### Values of defect formation energy, maximum shift of a host atom and density of states near the Fermi level in point defects in crystals that contain carbon

Calculated defect formation energy, maximum shift of a host atom and density of states near the Fermi level (method PBEsol, code unnamed) are tabulated for 10 point defects in crystals that contain carbon.

| crystal | crystal structure | defect | defect formation energy (eV) | max. shift of a host atom (Å) | DOS within 0.4 eV of the Fermi level (states/eV per atom) |
|---|---|---|---|---|---|
| HfTi2CN2 | Imm2 | Hf vacancy, cell of 29 atoms | 5.1 | 0.14 | 0.271 |
| Nb2W2CN3 | Pm | N vacancy (site 3 of 3), cell of 23 atoms | 3.4 | 0.09 | 0.306 |
| Si4Ge3SnC2 | Cm | Si vacancy (site 3 of 4), cell of 29 atoms | 2.7 | 0.50 | 0.208 |
| Hf3Nb2CN4 | R-3m | Nb vacancy, cell of 39 atoms | 2.6 | 0.11 | 0.291 |
| Ti3Nb2CN4 | Cm | N vacancy (site 3 of 4), cell of 29 atoms | 2.5 | 0.11 | 0.401 |
| HfNbCN | R3m | N vacancy, cell of 27 atoms | 2.4 | 0.08 | 0.344 |
| Ta4Nb4CN3 | P3m1 | C-on-N antisite (site 3 of 3), cell of 48 atoms | 0.8 | 0.01 | 0.389 |
| TaVC2 | P4/mmm | V-on-Ta antisite, cell of 32 atoms | 0.3 | 0.07 | 0.487 |
| Si3GeSn2C4 | R3m | Ge-on-C antisite (site 3 of 4), cell of 30 atoms | 0.0 | 0.32 | 0.108 |
| ZnAl3C3 | R3m | C vacancy (next to 3 Al and 3 Zn), cell of 27 atoms | -1.4 | 0.24 | 0.236 |

The Hf vacancy in HfTi2CN2 marks the upper end of the defect formation energy range with 5.1 eV, and the C vacancy in ZnAl3C3 the lower end with -1.4 eV. No systematic dependence of the maximum shift of a host atom on the defect formation energy is apparent. Averaged over the 6 crystals that contain nitrogen, the defect formation energy is 2.8 eV, against 0.4 eV for the rest. Defect energies are for neutral defects, with atoms exchanged against the pure elements.